### Computed substitution energy and gap between filled and empty levels for sulfur-doped crystals that contain oxygen

The table lists the substitution energy and gap between filled and empty levels of 8 sulfur-doped crystals that contain oxygen, calculated with PBEsol in VASP.

| crystal | crystal structure | defect | substitution energy (eV) | gap between filled and empty levels (eV) |
|---|---|---|---|---|
| ZnGeO3 | Pnma | S-doped, cell of 40 atoms | 3.639 | 1.45 |
| Si2N2O | Cmc2_1 | S-doped, cell of 30 atoms | 4.884 | 0.86 |
| Y2Si2O7 | P2_1/m | S-doped, cell of 44 atoms | 3.775 | 4.70 |
| YGaO3 | Pnma | S-doped, cell of 40 atoms | 4.449 | 3.32 |
| InAgSe2O8 | C2/m | S-doped, cell of 48 atoms | 1.559 | 0.81 |
| Ti4Bi2O11 | C2/m | S-doped, cell of 34 atoms | 4.143 | 2.08 |
| NbGaO4 | C2/m | S-doped, cell of 36 atoms | 4.100 | 2.54 |
| TiBi2O5 | Cmc2_1 | S-doped, cell of 32 atoms | 2.704 | 2.48 |

Among these crystals, S-doped Y2Si2O7 has the largest gap between filled and empty levels (4.70 eV) and S-doped InAgSe2O8 the smallest gap between filled and empty levels (0.81 eV). Gap between filled and empty levels and substitution energy do not appear to be related in any clear way here.

The pure elements serve as the reference for the exchanged atoms, and all defects are neutral.